## Log entry, crystals of two elements: density of states near the Fermi level, volume per atom and density

For this entry we calculated the density of states near the Fermi level, volume per atom and density of 10 crystals of two elements, using WC as implemented in Quantum ESPRESSO. We list the mean atomic mass for reference only, since it comes from the formula and not from the calculations.

```
crystal    structure  DOS within 0.2 eV of the Fermi level (states/eV per atom)  mean atomic mass (u)  volume per atom (Å³)  density (g/cm³)
Al3Cu     Cu3Au type                                                      0.349                 36.12                  14.7              4.1
AlSb           I-4m2                                                      0.388                 74.37                  22.8              5.4
VO         rock salt                                                      1.150                 33.47                   8.8              6.3
YTe        rock salt                                                      0.555                108.25                  28.2              6.4
InAs       rock salt                                                      0.564                 94.87                  22.7              7.0
RuO2          rutile                                                      0.558                 44.36                  10.4              7.1
YAg3           Fm-3m                                                      0.600                103.13                  19.6              8.7
ZrCo2    cubic Laves                                                      1.225                 69.70                  13.2              8.8
RhB        NiAs type                                                      0.128                 56.86                  10.0              9.4
AuPd3     Cu3Au type                                                      1.307                129.06                  15.3             14.0
```

- On the whole, the volume per atom goes up as the mean atomic mass goes up. Expect some exceptions.
- Take AuPd3 (mean atomic mass 129.06 u, volume per atom 15.3 Å³) and AlSb (mean atomic mass 74.37 u, volume per atom 22.8 Å³). The first has the higher mean atomic mass, but its volume per atom is smaller, which goes against the trend.
- A further exception comes from comparing RhB with Al3Cu. For mean atomic mass, RhB reaches 56.86 u and Al3Cu reaches 36.12 u, so the mean atomic mass of RhB is higher. Even so, the volume per atom of RhB (10.0 Å³) is smaller than that of Al3Cu (14.7 Å³).
- Of all the entries, YTe has the largest volume per atom, at 28.2 Å³, and VO has the smallest, at 8.8 Å³.